Volume per atom and elastic constant C44 for a set of crystals of space group P4/nmm

This table summarizes calculated values of volume per atom and elastic constant C44 for 9 crystals of space group P4/nmm. Each value comes from PBE, as implemented in VASP. With PBE, calculated volumes are usually a little too large, and the densities correspondingly a little too small.

| crystal | volume per atom (Å³) | C44 (GPa) |
|---|---|---|
| KMgSb | 32.591 | 11 |
| NaMgSb | 27.840 | 13 |
| NaAgTe | 26.237 | 12 |
| BaZnAsF | 21.909 | 20 |
| ZrIrP2 | 16.117 | 73 |
| LuHS | 14.499 | 56 |
| YScN2 | 13.247 | 135 |
| LiBeP | 12.986 | 42 |
| InAlN2 | 10.985 | 85 |

- Among these crystals, KMgSb has the largest volume per atom, at 32.591 Å³, while InAlN2 has the smallest, at 10.985 Å³.
- In most cases, a crystal with a higher elastic constant C44 than another has a smaller volume per atom.
- An example of an exception is provided by ZrIrP2 and LiBeP. The elastic constant C44 is higher for ZrIrP2 (73 GPa) than for LiBeP (42 GPa), but the volume per atom is larger for ZrIrP2, at 16.117 Å³ against 12.986 Å³.